Table of minimum direct gaps for crystals of two elements

The values of minimum direct gaps shown here for 14 crystals of two elements come from LDA calculations carried out in FLEUR MaX-R8.1. The crystal structures were relaxed beforehand with PBEsol. The mean atomic mass depends only on the formula, so it is not an outcome of the calculations.

```
crystal               mean atomic mass (u)  minimum direct gap (eV)
PbBr2 (rutile)                      122.34                     2.50
BaH2 (Pnma)                          46.45                     3.07
ZnO (P4_2/mnm)                       40.69                     0.74
BaTe3 (P-42_1m)                     130.03                     0.74
CdTe2 (Pa-3)                        122.54                     0.45
Ca2Pb (antifluorite)                 95.79                     0.70
NaCl (rock salt)                     29.22                     4.78
CsH (rock salt)                      66.96                     1.88
CdS (P6_3mc)                         72.23                     0.90
MgSe (NiAs type)                     51.64                     2.24
SnO2 (P4_2/mnm)                      50.24                     0.83
AlN (NiAs type)                      20.49                     5.16
Na2Se (antifluorite)                 41.65                     1.88
ScF3 (R-3c)                          25.49                     6.16
```

The minimum direct gap and the mean atomic mass run roughly against each other in this table, in that a larger minimum direct gap usually comes with a lower mean atomic mass. This does not hold for PbBr2 and ZnO. The minimum direct gap of PbBr2 is larger (2.50 eV against 0.74 eV), but its mean atomic mass of 122.34 u is higher than the 40.69 u of ZnO. The minimum direct gap is largest for ScF3 and smallest for CdTe2, at 6.16 eV and 0.45 eV respectively.